For 12 crystals of space group P4/mmm that contain oxygen, the band gaps come from calculations with HSE06@PBE in GPAW 26.7.0. The table collects them. The crystal structures were relaxed beforehand with another method, PBEsol. The mean atomic mass comes from the formula, not from the calculations.

| crystal | band gap (eV) | mean atomic mass (u) |
|---|---|---|
| ZrSnPb2O6 | 3.6 | 72 |
| RbLaHf2O6 | 5.2 | 68 |
| Rb2Hf2O5 | 3.5 | 68 |
| BaSrO2 | 3.7 | 64 |
| BaSrZr2O6 | 5.1 | 50 |
| BaHfAl2O6 | 3.8 | 47 |
| CaZr2SnO6 | 4.0 | 44 |
| SrHfAl2O6 | 4.0 | 42 |
| CaHfAl2O6 | 4.0 | 37 |
| MgHfAl2O6 | 3.7 | 35 |
| LiGaO2 | 2.8 | 27 |
| Mg3ZnO4 | 4.5 | 25 |

No clear link between the band gap and the mean atomic mass appears in these results. The band gap ranges from 2.8 eV for LiGaO2 to 5.2 eV for RbLaHf2O6.